Using the unnamed code with PBEsol, we calculated the Young's modulus, elastic constant C12, volume per atom and elastic constant C13 for 9 crystals that contain tin. The table shows what came out.

| crystal | Young's modulus (GPa) | C12 (GPa) | volume per atom (Å³) | C13 (GPa) |
|---|---|---|---|---|
| SnPb3Te2Se2 (R3m) | 73 | 23.59 | 30.246 | 38.24 |
| InAuPdSn (P3m1) | 64 | 100.32 | 20.807 | 85.88 |
| NiAgSn2 (P-3m1) | 100 | 80.01 | 19.317 | 72.14 |
| CdSn4S5 (I4) | 64 | 41.76 | 23.039 | 16.29 |
| CuAg5Sn6 (P-3m1) | 59 | 78.65 | 21.736 | 51.91 |
| InNi3Sn2 (P6/mmm) | 153 | 100.15 | 16.782 | 74.51 |
| Ba3Ti2SnO9 (P-3m1) | 267 | 99.59 | 12.990 | 94.53 |
| Ge2Sn (P3m1) | 82 | 34.93 | 26.710 | 29.65 |
| ZnSnO3 (R3c) | 202 | 150.34 | 11.268 | 122.32 |

As a rule of thumb for this table, the volume per atom is smaller in crystals whose elastic constant C13 is higher. SnPb3Te2Se2 and CdSn4S5 go against this. Although SnPb3Te2Se2 has the higher elastic constant C13 of the two, 38.24 GPa against 16.29 GPa, its volume per atom is larger, 30.246 Å³ against 23.039 Å³.